Computed values of volume per atom, density and density of states near the Fermi level for crystals that contain zinc

For this report I calculated the volume per atom, density and density of states near the Fermi level of 10 crystals that contain zinc with PBE, using GPAW 26.7.0, and the results are collected in the table.

| crystal | volume per atom (Å³) | density (g/cm³) | DOS within 0.2 eV of the Fermi level (states/eV per atom) |
|---|---|---|---|
| LiZnAl (P4mm) | 17.24 | 3.19 | 0.366 |
| Mg2ZnAs2 (I4/mmm) | 23.73 | 3.69 | 0.155 |
| Nb4ZnPbC2 (P-6m2) | 15.63 | 8.87 | 0.498 |
| Zn2CdAsP (P4mm) | 21.38 | 5.42 | 0.230 |
| CaZn2Ga2 (P4/nmm) | 19.58 | 5.26 | 0.330 |
| MgZn4GaOs2 (R-3m) | 14.62 | 10.45 | 0.398 |
| Zn5Ge (R32) | 16.99 | 6.51 | 0.223 |
| ZnPbH4 (P4/mmm) | 11.17 | 6.85 | 0.156 |
| Mg2Zn (R32) | 19.75 | 3.19 | 0.322 |
| ZnGa8Pt (C222) | 18.70 | 7.26 | 0.394 |

- When I compared the density with the volume per atom, a higher density was most of the time linked to a smaller volume per atom.
- For Zn2CdAsP and LiZnAl, the relation is reversed. The density of Zn2CdAsP is higher (5.42 g/cm³ against 3.19 g/cm³), but its volume per atom is larger (21.38 Å³ against 17.24 Å³).
- I found that Zn2CdAsP is the denser crystal even though its atoms take up more room than those of LiZnAl. This is because the mean atomic mass of Zn2CdAsP is 70 u, while that of LiZnAl is 33 u. As density is mean atomic mass over volume per atom, the heavier atoms are the reason.
- At the top of the range for volume per atom is Mg2ZnAs2 with 23.73 Å³, and at the bottom is ZnPbH4 with 11.17 Å³.

PBE usually gives volumes slightly larger than measured ones, and so densities that are slightly too low.